### A table of surface energy and work function for films that contain carbon

Below are 9 films that contain carbon with their surface energy and work function, calculated with PBE using CP2K.

| crystal | crystal structure | film | surface energy (J/m²) | work function (eV) |
|---|---|---|---|---|
| ZrTaCN(11-20) | R3m | 4.8 Å | 2.98 | 3.7 |
| TiC(110) | rock salt | 9.2 Å | 3.61 | 3.8 |
| Hf2TiCN2(010) | Imm2 | 11.3 Å | 1.57 | 2.8 |
| Zr2CN(110) | P4/mmm | 9.3 Å | 1.39 | 3.0 |
| ZrHf4C2N3(010) | Imm2 | 9.2 Å | 1.57 | 2.7 |
| SiC(11-20) | R-3m | 4.6 Å | 2.32 | 4.3 |
| Ti2CN(110) | P4/mmm | 4.2 Å | 1.60 | 3.2 |
| Ta2VC3(001) | Immm | 18.6 Å | 3.57 | 4.1 |
| MoC(10-10) | NiAs type | 7.6 Å | 2.15 | 4.5 |

The work function mostly goes up with the surface energy. The tendency does not hold for TiC(110) and MoC(10-10). With 3.61 J/m², TiC(110) has a higher surface energy than MoC(10-10) (2.15 J/m²), while its work function, 3.8 eV, is smaller than that of MoC(10-10) (4.5 eV). Of all entries, MoC(10-10) has the largest work function (4.5 eV) and ZrHf4C2N3(010) the smallest work function (2.7 eV). Averaged over the 5 crystals that contain nitrogen, the work function is 3.1 eV. For the others it is 4.2 eV.